For 10 crystals of space group R3, we calculated the formation energy and minimum direct gap with PBEsol, using CP2K, and collect the results here. Mean atomic mass is set by the formula alone and is not a calculated quantity.

| crystal | formation energy (eV/atom) | minimum direct gap (eV) | mean atomic mass (u) |
|---|---|---|---|
| ScAl2GaS6 | -1.18 | 1.5 | 36.1 |
| Nb2GeO6 | -2.33 | 2.0 | 39.4 |
| LaTaPb2O6 | -2.34 | 2.4 | 83.0 |
| LiTa2HO6 | -2.37 | 3.7 | 46.6 |
| Nb2SnO6 | -2.39 | 2.1 | 44.5 |
| Nb2PbO6 | -2.42 | 2.7 | 54.3 |
| YAl2GaO6 | -2.85 | 3.9 | 30.9 |
| Lu3GaO6 | -3.13 | 3.7 | 69.1 |
| Sc3GaO6 | -3.17 | 4.4 | 30.1 |
| Lu2MgHfO6 | -3.43 | 4.5 | 64.9 |

Of all entries, Lu2MgHfO6 has the largest minimum direct gap, at 4.5 eV, and ScAl2GaS6 the smallest, at 1.5 eV. On the whole, entries whose formation energy is higher show a smaller minimum direct gap. Compare LiTa2HO6 and Nb2PbO6: LiTa2HO6 has the higher formation energy, -2.37 eV/atom against -2.42 eV/atom, yet its minimum direct gap of 3.7 eV is larger than the 2.7 eV found for Nb2PbO6. For the 3 crystals that contain niobium, the mean minimum direct gap is 2.3 eV, compared with 3.4 eV for all other entries.